# Calculated distance to the site's neighbours and gap between filled and empty levels of lead-doped crystals

This data set lists the distance to the site's neighbours and gap between filled and empty levels of 11 lead-doped crystals, all calculated with r2SCAN+rVV10 in the unnamed code.

| crystal | crystal structure | defect | mean distance to neighbours (Å) | gap between filled and empty levels (eV) |
|---|---|---|---|---|
| InSe | R3m | Pb-doped, cell of 28 atoms | 2.806 | 0.137 |
| BaBiO3 | R-3 | Pb-doped, cell of 30 atoms | 2.177 | 0.000 |
| Cu2ZnSnSe4 | I-42m | Pb-doped, cell of 40 atoms | 2.698 | 0.000 |
| BaYCuS3 | Cmcm | Pb-doped, cell of 36 atoms | 2.707 | 0.000 |
| LiH | rock salt | Pb-doped, cell of 54 atoms | 2.313 | 0.000 |
| RbScO2 | P6_3/mmc | Pb-doped, −4.5% biaxial strain in the (0001) plane, cell of 32 atoms | 2.287 | 0.000 |
| Ga2S3 | P6_1 | Pb-doped, cell of 30 atoms | 2.685 | 0.244 |
| SnSe2 | CdI2 type | Pb-doped, cell of 27 atoms | 2.801 | 0.223 |
| CaTiGeO5 | C2/c | Pb-doped, cell of 32 atoms | 2.026 | 2.462 |
| ZnO | zinc blende | Pb-doped, cell of 32 atoms | 2.310 | 1.574 |
| ZnS | zinc blende | Pb-doped, cell of 32 atoms | 2.749 | 1.914 |

The distances to the site's neighbours do not follow the gaps between filled and empty levels in any clear way across this set.